# Calculated density and mean nearest-neighbour distance of crystals that contain calcium

This table gives density and mean nearest-neighbour distance for 13 crystals that contain calcium. They were computed in VASP at the PBE level. The mean atomic mass is taken from the formula rather than from the calculations.

<table>
<tr><th>crystal</th><th>density (g/cm³)</th><th>mean nearest-neighbour distance (Å)</th><th>mean atomic mass (u)</th></tr>
<tr><td>CaLa3 (Cu3Au type)</td><td>5.00</td><td>3.772</td><td>114.2</td></tr>
<tr><td>CaSn3 (Cu3Au type)</td><td>6.03</td><td>3.378</td><td>99.1</td></tr>
<tr><td>CaLa4ZnSe8 (I-4)</td><td>5.80</td><td>2.868</td><td>92.3</td></tr>
<tr><td>BaCaAs (I4/mmm)</td><td>4.23</td><td>3.065</td><td>84.1</td></tr>
<tr><td>Ca3Zn6BiAs3P2 (P31m)</td><td>5.12</td><td>2.601</td><td>67.2</td></tr>
<tr><td>BaCaHf2O6 (Fm-3m)</td><td>7.30</td><td>2.249</td><td>63.0</td></tr>
<tr><td>CaLiCu4 (Cmmm)</td><td>5.17</td><td>2.595</td><td>50.2</td></tr>
<tr><td>CaHfO2F2 (R3m)</td><td>6.39</td><td>2.165</td><td>48.1</td></tr>
<tr><td>Ca2HfRuO6 (P4/mmm)</td><td>5.85</td><td>2.148</td><td>45.6</td></tr>
<tr><td>CaCu2O2 (I4_1/amd)</td><td>4.85</td><td>1.945</td><td>39.8</td></tr>
<tr><td>Ca6SiGeO2 (Imm2)</td><td>2.92</td><td>2.518</td><td>37.3</td></tr>
<tr><td>Ca2TiTeO6 (C2/m)</td><td>4.52</td><td>2.076</td><td>35.2</td></tr>
<tr><td>Ca6GaN5 (P6_3/mcm)</td><td>2.97</td><td>2.243</td><td>31.7</td></tr>
</table>

At 3.772 Å, the mean nearest-neighbour distance of CaLa3 is the largest in the table. The smallest is that of CaCu2O2, at 1.945 Å. Where the mean atomic mass is higher, the mean nearest-neighbour distance is mostly larger too. Compare CaHfO2F2 and Ca6SiGeO2: the mean atomic mass is 48.1 u for CaHfO2F2 and 37.3 u for Ca6SiGeO2, while the mean nearest-neighbour distance is 2.165 Å and 2.518 Å. So the crystal with the higher mean atomic mass here has the smaller mean nearest-neighbour distance.

Some of these crystals exist only on paper. Calculations like these do not show whether they can be made.